### Single layers: ionisation energy, electron affinity and band gap

Here are 11 single layers, each with its ionisation energy, electron affinity and band gap. The numbers come from calculations with r2SCAN, run in VASP. The crystal structures were relaxed beforehand with PBEsol.

| crystal | ionisation energy (eV) | electron affinity (eV) | band gap (eV) |
|---|---|---|---|
| ZrHfO4 | 8.23 | 3.147 | 5.1 |
| ZrHfS4 | 6.67 | 5.228 | 1.4 |
| ZrHf2SeS5 | 6.47 | 5.138 | 1.3 |
| HfSn3Se8 | 6.30 | 5.725 | 0.6 |
| BiSbS3 | 6.04 | 5.043 | 1.0 |
| CdSnSb2S6 | 5.79 | 4.714 | 1.1 |
| Al3BP4 | 5.49 | 3.690 | 1.8 |
| AlBP2 | 5.43 | 3.523 | 1.9 |
| ScSb3Te3Se3 | 5.28 | 4.433 | 0.8 |
| BP | 5.25 | 4.154 | 1.1 |
| PbSe | 4.50 | 2.925 | 1.6 |

Look down the table, and a pattern appears. A larger electron affinity generally goes with a smaller band gap. ZrHfS4 and ScSb3Te3Se3 break the pattern. The electron affinity of ZrHfS4, 5.228 eV, is larger than the 4.433 eV of ScSb3Te3Se3. Even so, its band gap is larger: 1.4 eV against 0.8 eV. Crystals that contain sulfur number 4 here. They have a mean electron affinity of 5.031 eV, while the others have one of 3.942 eV.